**Substitution energy and density of states near the Fermi level in point defects in crystals that contain germanium**

This table covers 15 point defects in crystals that contain germanium. It shows substitution energy and density of states near the Fermi level. Each value is a PBE result from VASP.

| crystal | crystal structure | defect | substitution energy (eV) | DOS within 0.4 eV of the Fermi level (states/eV per atom) |
|---|---|---|---|---|
| WMo3Si4Ge4 | P4mm | Bi-doped, cell of 24 atoms | 3.331 | 0.2 |
| SiGe2C | P3m1 | Sb-doped, cell of 36 atoms | 1.548 | 0.2 |
| Co2Ni2Si7Ge | Fmm2 | In-doped, cell of 24 atoms | 1.545 | 0.3 |
| Ca2ZnGe3H2 | Pm | Li-doped, cell of 32 atoms | 1.503 | 0.1 |
| BeGeAs2 | R3m | B-doped, cell of 28 atoms | 1.219 | 0.1 |
| La3ScGe3 | P-6m2 | Ti-doped, cell of 28 atoms | 0.736 | 0.7 |
| Co3RuSi3Ge | R3 | Fe-doped, cell of 32 atoms | 0.196 | 0.5 |
| Si3Ge | R-3 | As-doped, cell of 32 atoms | 0.136 | 0.2 |
| SiGe4C | P3m1 | Ga-doped, cell of 24 atoms | 0.134 | 0.1 |
| Ti2Si3Ge | C2 | Zr-doped, cell of 36 atoms | 0.117 | 0.4 |
| VGe3 | Pm-3n | Si-doped, cell of 32 atoms | −0.036 | 0.6 |
| ZnGeAsP | R3m | Ga-doped, cell of 28 atoms | −0.328 | 0.2 |
| Ti2SiGe | Pmmm | As-doped, cell of 32 atoms | −0.331 | 0.7 |
| Si2GeC | R3m | P-doped, cell of 28 atoms | −0.880 | 0.2 |
| Ge7C | P-43m | As-doped, cell of 32 atoms | −2.414 | 0.1 |

Compare substitution energy with density of states near the Fermi level. No clear pattern emerges in this table. By substitution energy, Ga-doped ZnGeAsP and As-doped Ti2SiGe are almost equal (−0.328 eV and −0.331 eV). By density of states near the Fermi level, they are not: 0.2 states/eV per atom against 0.7 states/eV per atom. The highest substitution energy belongs to Bi-doped WMo3Si4Ge4 (3.331 eV). The lowest substitution energy belongs to As-doped Ge7C (−2.414 eV).

All defects here are neutral. Energies refer to atoms exchanged with the pure elements.